For 10 crystals that contain molybdenum I computed the formation energy, volume per atom and Fermi velocity with RPBE. The calculations were carried out in GPAW, and the table summarizes the results. Calculations with RPBE usually overestimate volumes by a small amount, which leads to slightly underestimated densities.

```
crystal   structure  formation energy (eV/atom)  volume per atom (Å³)  mean Fermi velocity (×10⁵ m/s)
NiPtMo         Imm2                     −0.2376                  14.2                            3.96
IrMo        WC type                     −0.2004                  15.1                            5.54
MoGe2        I4/mmm                     −0.1189                  15.6                            3.82
IrMo           R-3m                     −0.1184                  15.2                            6.09
TiAlCoMo      F-43m                     −0.0346                  14.9                            2.47
TiCoNiMo      F-43m                     −0.0309                  13.3                            1.88
NbMo           R-3m                      0.2541                  17.6                            5.60
IrMo      CsCl type                      0.3132                  15.7                            3.83
WMo            R-3m                      0.3860                  16.6                            6.26
AgMo      CsCl type                      0.9687                  17.0                            3.77
```

The volume per atom ranges from 13.3 Å³ for TiCoNiMo to 17.6 Å³ for NbMo. I observe a general tendency for the volume per atom to be larger in crystals whose formation energy is higher, with some exceptions. The trend breaks down for TiCoNiMo relative to IrMo (WC type). Its formation energy is higher, at −0.0309 eV/atom against −0.2004 eV/atom, but its volume per atom is smaller, at 13.3 Å³ against 15.1 Å³.